### Lattice parameter a, band gap and density of crystals of the CdI2 type

The calculations cover 7 crystals of the CdI2 type. They were run with r2SCAN+D4 in VASP. The table collects the resulting lattice parameter a, band gap and density. Mean atomic mass needs no calculation of the crystal. The formula fixes it.

```
crystal	mean atomic mass (u)	a (Å)	band gap (eV)	density (g/cm³)
SiTe2	94.4	3.785	0.000	5.58
BeCl2	26.6	3.245	6.488	2.53
MgBr2	61.4	3.828	5.231	3.80
MgI2	92.7	4.160	4.144	4.42
MgF2	20.8	3.052	7.878	2.97
SiSe2	62.0	3.481	0.738	4.74
MgCl2	31.7	3.616	6.458	2.38
```

Look at the mean atomic mass and the band gap side by side. Where the mean atomic mass is higher, the band gap is mostly smaller. Compare MgI2 with SiSe2. The mean atomic mass of MgI2 is higher, 92.7 u against 62.0 u. But the band gap of MgI2 is larger, 4.144 eV against 0.738 eV.